**Calculated effective electron mass, mean nearest-neighbour distance and minimum direct gap for crystals that contain antimony**

The table lists the effective electron mass, mean nearest-neighbour distance and minimum direct gap of 6 crystals that contain antimony, calculated with PBEsol in VASP.

```json
[
  {"crystal": "Ca2ScSbO6", "structure": "I4/m", "electron mass (mₑ)": 0.61, "mean nearest-neighbour distance (Å)": 2.079, "minimum direct gap (eV)": 3.835},
  {"crystal": "SrCaSb4O12", "structure": "P-31m", "electron mass (mₑ)": 0.40, "mean nearest-neighbour distance (Å)": 2.056, "minimum direct gap (eV)": 2.991},
  {"crystal": "Li6SbAsO8", "structure": "P2", "electron mass (mₑ)": 0.60, "mean nearest-neighbour distance (Å)": 1.938, "minimum direct gap (eV)": 3.286},
  {"crystal": "Ca3Sb2", "structure": "P-3m1", "electron mass (mₑ)": 0.43, "mean nearest-neighbour distance (Å)": 3.148, "minimum direct gap (eV)": 0.934},
  {"crystal": "GaSbSe3", "structure": "Cc", "electron mass (mₑ)": 0.39, "mean nearest-neighbour distance (Å)": 2.463, "minimum direct gap (eV)": 0.846},
  {"crystal": "Sc2Hg3Sb4", "structure": "P-43m", "electron mass (mₑ)": 0.40, "mean nearest-neighbour distance (Å)": 2.827, "minimum direct gap (eV)": 0.564}
]
```

Crystals with a larger mean nearest-neighbour distance mostly have a smaller minimum direct gap. One exception is Ca2ScSbO6 compared with SrCaSb4O12. Its mean nearest-neighbour distance is larger (2.079 Å against 2.056 Å), while its minimum direct gap is larger (3.835 eV against 2.991 eV). The mean nearest-neighbour distance ranges from 1.938 Å for Li6SbAsO8 up to 3.148 Å for Ca3Sb2.